For this report I calculated the maximum gap near the Fermi level and maximum shift of a host atom of 7 lithium interstitials, using PBEsol in CP2K, and the results are gathered in the table below.

| crystal | crystal structure | defect | max. gap near the Fermi level (eV) | max. shift of a host atom (Å) |
|---|---|---|---|---|
| SiGe | zinc blende | Li interstitial, cell of 55 atoms | 0.5 | 0.09 |
| ZrTi3O8 | Cm | Li interstitial, cell of 37 atoms | 2.5 | 0.09 |
| SiO2 | P3_221 | Li interstitial, cell of 28 atoms | 5.4 | 0.23 |
| KSnAs | P6_3mc | Li interstitial, cell of 25 atoms | 0.3 | 0.25 |
| PbTe | rock salt | Li interstitial, cell of 33 atoms | 0.5 | 0.28 |
| Ba3ZrSn2O9 | P4/mmm | Li interstitial, cell of 31 atoms | 1.1 | 0.37 |
| BSbO4 | I-4 | Li interstitial, cell of 25 atoms | 1.6 | 0.63 |

Knowing the maximum gap near the Fermi level of a crystal in this table does not say much about its maximum shift of a host atom.